For each of 10 hafnium vacancies in crystals that contain selenium, we calculated the outward shift of the neighbours, maximum shift of a host atom and gap between filled and empty levels with PBE+D3(BJ), using VASP.

| crystal | crystal structure | defect | mean outward shift of neighbours (Å) | max. shift of a host atom (Å) | gap between filled and empty levels (eV) |
|---|---|---|---|---|---|
| ZrHfSe4 | P-3m1 | Hf vacancy, +1.5% biaxial strain in the (0001) plane, cell of 23 atoms | −0.001 | 0.822 | 0.48 |
| ZrHfSe2S2 | P-3m1 | Hf vacancy, cell of 23 atoms | 0.084 | 0.803 | 0.00 |
| Hf3SeS5 | Cm | Hf vacancy (next to 4 S and 2 Se), cell of 26 atoms | 0.079 | 1.015 | 0.96 |
| HfSnSe4 | P-3m1 | Hf vacancy, cell of 23 atoms | −0.059 | 0.090 | 0.00 |
| HfSeS | P3m1 | Hf vacancy (next to 6 S), cell of 35 atoms | 0.283 | 1.163 | 0.25 |
| ZrHfSeS3 | P3m1 | Hf vacancy (next to 6 S), cell of 35 atoms | −0.245 | 0.945 | 0.36 |
| HfPtSnSe6 | P3m1 | Hf vacancy, cell of 35 atoms | 0.000 | 0.196 | 0.00 |
| Hf4Se7S | Cm | Hf vacancy (site 3 of 4), cell of 23 atoms | −0.005 | 0.851 | 0.43 |
| Zr2Hf2Se7S | Pm | Hf vacancy (next to 1 S and 5 Se), cell of 23 atoms | 0.056 | 0.703 | 0.00 |
| HfSe2 | CdI2 type | Hf vacancy, −1.5% biaxial strain in the (0001) plane, cell of 26 atoms | 0.043 | 0.053 | 0.00 |

Crystals with a larger gap between filled and empty levels tend to have a larger maximum shift of a host atom as well, though not without exceptions. The rule does not hold for every pair. Although the Hf vacancy in ZrHfSe4 has the larger gap between filled and empty levels (0.48 eV, compared with 0.25 eV for the Hf vacancy in HfSeS), its maximum shift of a host atom of 0.822 Å is smaller than the 1.163 Å of the Hf vacancy in HfSeS.